Calculated band gaps of crystals that contain zirconium

Scope: 7 crystals that contain zirconium. Quantities: band gaps. Method: revPBE, run in Quantum ESPRESSO 7.5. The geometries used here come from an earlier relaxation with r2SCAN. The mean atomic mass is given for reference. It comes from the formula, not from the calculations. Calculated with revPBE, band gaps usually come out below the measured values. The calculations do not address whether these crystals can all be made. Some have not been made.

| crystal | structure | mean atomic mass (u) | band gap (eV) |
|---|---|---|---|
| NaLaZr2O6 | Amm2 | 44 | 3.5 |
| ZrHf3C3N | Pmmm | 85 | 0.0 |
| NaLaZr2O6 | Fm-3m | 44 | 2.4 |
| ZrHf3AsC3 | Pmmm | 92 | 0.0 |
| Zr6CN3 | R3 | 60 | 0.0 |
| BaSrZr2O6 | P4/mmm | 50 | 3.3 |
| ZrSiO4 | F-43m | 31 | 5.1 |

Sorting by mean atomic mass shows a tendency: a higher mean atomic mass is usually paired with a smaller band gap. BaSrZr2O6 departs from the tendency relative to NaLaZr2O6 (Fm-3m): a higher mean atomic mass (50 u against 44 u) with a larger band gap (3.3 eV against 2.4 eV). The 4 crystals that contain oxygen have a mean band gap of 3.6 eV. The others average 0.0 eV.